For 12 films that contain oxygen, the mean nearest-neighbour distance and ionisation energy were calculated with r2SCAN using VASP 6.6.1, and the results are collected below.

\begin{tabular}{lrrrr}
\hline
crystal & crystal structure & film & mean nearest-neighbour distance (Å) & ionisation energy (eV) \\
\hline
LaZnSbO(100) & P4/nmm & 4.2 Å & 2.419 & 3.68 \\
La2O3(10-11) & P-3m1 & 8.9 Å & 2.290 & 2.37 \\
ZnO(110) & rock salt & 7.6 Å & 2.061 & 5.03 \\
ZnCdO2(11-20) & R3m & 6.9 Å & 1.963 & 5.81 \\
MgZnO2(11-20) & R3m & 4.9 Å & 1.887 & 5.64 \\
LaCuO2(11-20) & R-3m & 7.6 Å & 1.921 & 3.70 \\
MgZn2O3(010) & Imm2 & 4.8 Å & 1.883 & 6.01 \\
CdO(001) & rock salt & 18.8 Å & 2.359 & 5.00 \\
MgHf2O5(001) & Cmcm & 5.2 Å & 1.923 & 5.69 \\
MnSeO3(100) & Pnma & 6.0 Å & 1.793 & 5.80 \\
Cs2O(11-20) & R-3m & 10.3 Å & 2.710 & 2.16 \\
ScAlO3(11-20) & R3c & 7.6 Å & 1.893 & 6.84 \\
\hline
\end{tabular}

Of all entries, Cs2O(11-20) has the largest mean nearest-neighbour distance, at 2.710 Å, and MnSeO3(100) the smallest mean nearest-neighbour distance, at 1.793 Å. In most cases, the higher the ionisation energy, the smaller the mean nearest-neighbour distance.

Compared with MgZnO2(11-20), ZnCdO2(11-20) has a higher ionisation energy (5.81 eV versus 5.64 eV) and yet a larger mean nearest-neighbour distance (1.963 Å versus 1.887 Å). LaZnSbO(100) and LaCuO2(11-20) have nearly the same ionisation energy, 3.68 eV and 3.70 eV, but their mean nearest-neighbour distance differs clearly, 2.419 Å against 1.921 Å.